## Crystals that contain chromium, calculated density of states near the Fermi level and net spin moment per atom

For 14 crystals that contain chromium, the density of states near the Fermi level and net spin moment per atom were calculated with LDA, using SIESTA 5.4.2. The values are given in the table below.

\begin{tabular}{lrrr}
\hline
crystal & structure & DOS within 0.2 eV of the Fermi level (states/eV per atom) & net moment per atom (μB) \\
\hline
HfTaCrN3 & P3m1 & 0.364 & 0.32 \\
MgCrPBr & Pmm2 & 0.371 & 1.00 \\
Cr2SbTe2 & P6\_3/mmc & 0.396 & 1.07 \\
MgCrO2 & R-3m & 0.422 & 0.54 \\
CrCdTe2 & R3m & 0.479 & 1.00 \\
NbCrTe4 & P2/m & 0.524 & 0.37 \\
CrSb2 & Pnnm & 0.588 & 0.67 \\
CrSb & NiAs type & 0.600 & 1.28 \\
CrAs & NiAs type & 0.658 & 1.08 \\
CrS2 & I-42d & 0.661 & 0.58 \\
CrPbO3 & cubic perovskite & 0.674 & 0.37 \\
CaCrO2 & P4/mmm & 0.679 & 0.44 \\
CrIr3 & Cu3Au type & 0.710 & 0.26 \\
ScCrGa2 & P4/mmm & 0.762 & 0.61 \\
\hline
\end{tabular}

The lowest density of states near the Fermi level is obtained for HfTaCrN3, with 0.364 states/eV per atom, and the highest for ScCrGa2, with 0.762 states/eV per atom. The net spin moment per atom and the density of states near the Fermi level do not appear to be related in any clear way here.

The net spin moment per atom is nearly the same for Cr2SbTe2 and CrAs, at 1.07 μB and 1.08 μB. Their density of states near the Fermi level, however, is 0.396 states/eV per atom and 0.658 states/eV per atom. A mean density of states near the Fermi level of 0.466 states/eV per atom is found for the 3 crystals that contain tellurium, compared with 0.590 states/eV per atom for the rest.